The following 16 lead-doped crystals were calculated with PET-OMat-S+D3(BJ). The program was UPET. The table shows their distance to the site's neighbours, substitution energy and change in volume per atom.

| crystal | crystal structure | defect | mean distance to neighbours (Å) | substitution energy (eV) | change in volume (%) |
|---|---|---|---|---|---|
| Bi3SbTe6 | Cm | Pb-doped, cell of 30 atoms | 3.1953 | -0.12 | -0.439 |
| Sb2Te3 | R-3m | Pb-doped, −1% biaxial strain in the (0001) plane, cell of 35 atoms | 3.1640 | -0.45 | 0.203 |
| Ga4InAs3P2 | R3m | Pb-doped, cell of 40 atoms | 2.6845 | 1.06 | 0.607 |
| AlIn5As6 | Cm | Pb-doped, cell of 48 atoms | 2.7216 | 0.97 | 0.659 |
| Ga2In2Se3S | P3m1 | Pb-doped, +1% biaxial strain in the (0001) plane, cell of 32 atoms | 2.8045 | 1.17 | 0.977 |
| GaIn3Se2S2 | P3m1 | Pb-doped, −3% biaxial strain in the (0001) plane, cell of 32 atoms | 3.0508 | 1.09 | 1.037 |
| Al2AsP | R3m | Pb-doped, +0.5% biaxial strain in the (0001) plane, cell of 28 atoms | 2.6698 | 1.92 | 1.238 |
| Al3InO6 | R3 | Pb-doped, cell of 40 atoms | 2.3373 | 2.90 | 1.358 |
| Al2InAs3 | P3m1 | Pb-doped, −1% biaxial strain in the (0001) plane, cell of 24 atoms | 2.7293 | 1.69 | 1.722 |
| CaF2 | fluorite | Pb-doped, cell of 48 atoms | 2.5070 | 4.99 | 1.753 |
| Al2GaB3P3N3 | P-62m | Pb-doped, cell of 36 atoms | 2.0887 | 4.09 | 1.943 |
| Ba2AgAuBi2 | P-6m2 | Pb-doped, cell of 24 atoms | 3.0482 | 1.06 | 2.170 |
| MgGaInO4 | R3m | Pb-doped, cell of 28 atoms | 2.3482 | 2.24 | 2.430 |
| SrSc2O4 | Cmcm | Pb-doped, cell of 42 atoms | 2.3540 | 7.38 | 2.497 |
| AlGa2InO6 | R3 | Pb-doped, cell of 40 atoms | 2.2127 | 6.76 | 3.795 |
| CuInS2 | I-42d | Pb-doped, cell of 32 atoms | 2.7803 | 1.24 | 4.766 |

Among these crystals, the distance to the site's neighbours of Pb-doped Bi3SbTe6 is largest, namely 3.1953 Å. That of Pb-doped Al2GaB3P3N3 is smallest, namely 2.0887 Å. Crystals with a higher substitution energy tend to have a smaller distance to the site's neighbours. The rule is not strict. Not every pair follows this. Pb-doped Ga2In2Se3S has a substitution energy of 1.17 eV, and Pb-doped AlIn5As6 one of 0.97 eV. The distance to the site's neighbours of Pb-doped Ga2In2Se3S is larger, however, at 2.8045 Å compared with 2.7216 Å. Pb-doped SrSc2O4 is a further exception. Its substitution energy is higher than that of Pb-doped Al2GaB3P3N3, 7.38 eV against 4.09 eV. Yet its distance to the site's neighbours is larger, 2.3540 Å against 2.0887 Å. Of the crystals listed, 4 contain oxygen. Their mean distance to the site's neighbours is 2.3131 Å. The mean for the remainder is 2.7870 Å.